### Computed maximum gap near the Fermi level, distance to the site's neighbours and change in volume per atom of point defects in crystals that contain oxygen

Scope: 11 point defects in crystals that contain oxygen. Quantities: maximum gap near the Fermi level, distance to the site's neighbours and change in volume per atom. All were calculated with r2SCAN+D3(BJ)-ATM in the unnamed code.

```
crystal    crystal structure                      defect  max. gap near the Fermi level (eV)  mean distance to neighbours (Å)  change in volume (%)
Cu2O                   Pn-3m                    12.5% Be                                0.33                            1.535                −7.948
K3NaSe2O8              P-3m1   V-doped, cell of 42 atoms                                4.49                            1.705                 0.721
ZnAg2SiO4                 Pc  Ga-doped, cell of 32 atoms                                0.99                            1.839                 0.618
HfW2O8                 P-3m1  Ta-doped, cell of 33 atoms                                4.09                            1.846                 0.293
SnO2                  rutile                      25% Pd                                0.48                            2.011                −2.887
SrTiO3                I4/mcm  Mg-doped, cell of 40 atoms                                2.25                            2.027                 1.135
Hf3TiO8                P-43m   Y-doped, cell of 48 atoms                                3.90                            2.117                 1.797
ScZnInO4                 R3m  Sn-doped, cell of 28 atoms                                2.01                            2.145                 0.858
TiO2                I4_1/amd   Y-doped, cell of 54 atoms                                2.34                            2.170                 2.551
Ta2O5                   Pmmn                       5% As                                1.01                            2.406                 4.468
Sr2TaAlO6              Fm-3m                     16.7% S                                4.01                            2.531                28.348
```

The distance to the site's neighbours of Sr2TaAlO6 with 16.7% S is the largest in the set (2.531 Å). The distance to the site's neighbours of Cu2O with 12.5% Be is the smallest (1.535 Å). The trend is positive. Crystals whose distance to the site's neighbours is larger usually show a larger change in volume per atom. SnO2 with 25% Pd and V-doped K3NaSe2O8 do not fit. With 2.011 Å against 1.705 Å, SnO2 with 25% Pd has the larger distance to the site's neighbours. Its change in volume per atom, −2.887 %, is nonetheless smaller than that of V-doped K3NaSe2O8, 0.721 %.